Band gap and effective electron mass across crystals of four elements

We run PBEsol calculations in VASP on 13 crystals of four elements and collect their band gap and effective electron mass in the table below.

```
crystal,structure,band gap (eV),electron mass (mₑ)
ZrSi2GeO8,Cm,3.71,0.54
MgZn2CdSe4,Amm2,1.19,0.12
GaInCu2O4,R-3m,0.46,0.47
Al2GaIn2Sb5,Imm2,0.31,0.03
Li2SbAsO6,R3,3.18,0.46
LuSc2BiO6,P4/mmm,1.21,0.28
Ti3WPb3O12,R3,3.35,3.40
Mg5CdTe5Se,Cm,1.88,0.17
Sc6AlInN8,Pmm2,0.31,0.23
ZrAl2PbO6,I-42m,1.93,0.93
Ca3HfGeO7,I4mm,2.92,0.53
YSc2AlO6,R-3,4.38,1.74
YAl2InO6,R3,3.37,0.37
```

The table shows a clear tendency. Crystals whose effective electron mass is larger mostly have a band gap that is larger too. Not every pair follows it. ZrAl2PbO6 has an effective electron mass of 0.93 mₑ and YAl2InO6 one of 0.37 mₑ, but the band gap of ZrAl2PbO6 is 1.93 eV, which is smaller than the 3.37 eV of YAl2InO6.